Results for crystals of space group R-3m: effective electron masses

This table lists the effective electron masses of 16 crystals of space group R-3m, calculated with mBJ in VASP 6.6.1. The structures used here come from an earlier relaxation with PBEsol. No calculation is needed for the mean atomic mass, since the formula fixes it.

\begin{tabular}{lrr}
\hline
crystal & mean atomic mass (u) & electron mass (mₑ) \\
\hline
Mg2ZnCdS4 & 44.33 & 0.3 \\
ScInN2 & 46.95 & 0.9 \\
Y4Hf3TiO14 & 52.86 & 2.2 \\
MgNiO2 & 28.75 & 2.4 \\
ScGaN2 & 35.67 & 0.6 \\
NaRhO2 & 39.47 & 1.3 \\
ScZn2Al3O8 & 27.48 & 0.5 \\
LiRhO2 & 35.46 & 1.4 \\
Mg3ZnGe2O8 & 29.40 & 0.4 \\
Cs2O & 93.94 & 0.5 \\
LiInO2 & 38.44 & 0.4 \\
Ge5SnN8 & 42.42 & 0.2 \\
Mg3ZnSi2O8 & 23.03 & 0.4 \\
NaScO2 & 24.99 & 1.6 \\
Mg3ZnSn2O8 & 35.98 & 0.4 \\
MgGeO2 & 32.23 & 0.6 \\
\hline
\end{tabular}

At 2.4 mₑ, the effective electron mass of MgNiO2 is the largest effective electron mass here. The smallest effective electron mass is that of Ge5SnN8, at 0.2 mₑ. There is no clear connection between the mean atomic mass and the effective electron mass for these crystals. LiRhO2 and Mg3ZnSn2O8 nearly match in mean atomic mass (35.46 u and 35.98 u), while their values of effective electron mass, 1.4 mₑ and 0.4 mₑ, are clearly apart. The 5 crystals that contain zinc have a mean effective electron mass of 0.4 mₑ, the others one of 1.1 mₑ.